The table below lists the minimum direct gap and ionisation energy of 9 films with (110) faces, all calculated with PBEsol in GPAW. The atomic positions and cell shapes were optimized in advance with another method, PBE.

```
crystal       crystal structure             film  minimum direct gap (eV)  ionisation energy (eV)
BaO(110)              rock salt            6.0 Å                      0.9                    2.55
YScInN3(110)               I4mm            7.1 Å                      0.7                    3.82
HfC(110)            zinc blende            3.6 Å                      0.7                    3.82
PbS(110)              rock salt            8.5 Å                      1.4                    4.72
GeSn(110)           zinc blende  4.4 Å, H-capped                      1.7                    4.93
CdSiAs2(110)              I-42d            4.2 Å                      1.0                    5.41
AgInTe2(110)              I-42d            4.6 Å                      1.5                    5.47
BP(110)             zinc blende           20.9 Å                      1.4                    5.49
NbNO(110)                I4_1md            5.6 Å                      1.8                    6.43
```

Crystals with a larger minimum direct gap tend to have a higher ionisation energy as well, although the relation is not strict. Not every pair follows this rule. With 1.7 eV against 1.4 eV, GeSn(110) has a larger minimum direct gap than BP(110), but its ionisation energy is lower: 4.93 eV compared with 5.49 eV. The highest ionisation energy in the table belongs to NbNO(110) (6.43 eV), while BaO(110) has the lowest (2.55 eV).